## Computed maximum gap near the Fermi level and maximum shift of a host atom for a set of lithium interstitials

For 14 lithium interstitials, the maximum gap near the Fermi level and maximum shift of a host atom were calculated with PBE in Quantum ESPRESSO. The values are given below.

| crystal | crystal structure | defect | max. gap near the Fermi level (eV) | max. shift of a host atom (Å) |
|---|---|---|---|---|
| BaZrO3 | cubic perovskite | Li interstitial, cell of 41 atoms | 3.22 | 0.346 |
| Na2HgO2 | I4/mmm | Li interstitial, cell of 26 atoms | 1.68 | 0.358 |
| SiC | zinc blende | Li interstitial, cell of 55 atoms | 1.33 | 0.080 |
| ZrHfGe2O8 | I-4 | Li interstitial, cell of 25 atoms | 3.90 | 0.183 |
| YN | rock salt | Li interstitial, cell of 33 atoms | 0.24 | 0.200 |
| Sc4InN5 | C2/m | Li interstitial, cell of 31 atoms | 0.78 | 0.287 |
| MgPbTeSe | R3m | Li interstitial, cell of 29 atoms | 0.53 | 0.233 |
| Si3Ge3N8 | R-3m | Li interstitial, cell of 29 atoms | 1.47 | 0.260 |
| Ge3N4 | P31c | Li interstitial, cell of 29 atoms | 1.77 | 0.215 |
| SiPbC2 | R3m | Li interstitial, −1% biaxial strain in the (0001) plane, cell of 29 atoms | 0.47 | 0.096 |
| MgZnO2 | R-3m | Li interstitial, −1.6% biaxial strain in the (0001) plane, cell of 29 atoms | 2.51 | 0.340 |
| HfTiO4 | P-42_1m | Li interstitial, cell of 25 atoms | 2.74 | 0.129 |
| Si3N4 | P31c | Li interstitial, cell of 29 atoms | 4.41 | 0.115 |
| LiCrSeS | R3m | Li interstitial, cell of 29 atoms | 0.81 | 0.434 |

The maximum gap near the Fermi level is of no clear help in judging the maximum shift of a host atom for these crystals.